Values of elastic constant C12 and maximum zone-centre phonon frequency without LO shift are given for 12 crystals that contain arsenic. All were obtained from PBE calculations performed with Quantum ESPRESSO.

```
crystal                C12 (GPa)  max. phonon at Γ, no LO shift (cm⁻¹)
AlGa2As2P (I-4m2)             22                                 377.5
In3As2P (I-4m2)               23                                 283.9
SnAs (rock salt)              24                                  81.0
AlBAs2 (P-4m2)                24                                 593.6
Li3As (Fm-3m)                 29                                 373.0
Al2SbAs (R3m)                 33                                 345.8
ScAs (rock salt)              33                                 231.7
InAs (wurtzite)               36                                 201.5
GaAlAs2 (P3m1)                41                                 344.6
Al2InAsP2 (P3m1)              43                                 409.7
Al4SbAs3 (P-43m)              45                                 375.4
TiCoAs (half-Heusler)        117                                 278.9
```

The maximum zone-centre phonon frequency without LO shift is highest for AlBAs2, at 593.6 cm⁻¹, and lowest for SnAs, at 81.0 cm⁻¹. The values show no systematic dependence of the maximum zone-centre phonon frequency without LO shift on the elastic constant C12. Averaged over the 6 crystals that contain aluminium, the maximum zone-centre phonon frequency without LO shift is 407.8 cm⁻¹. Over the other crystals it is 241.7 cm⁻¹.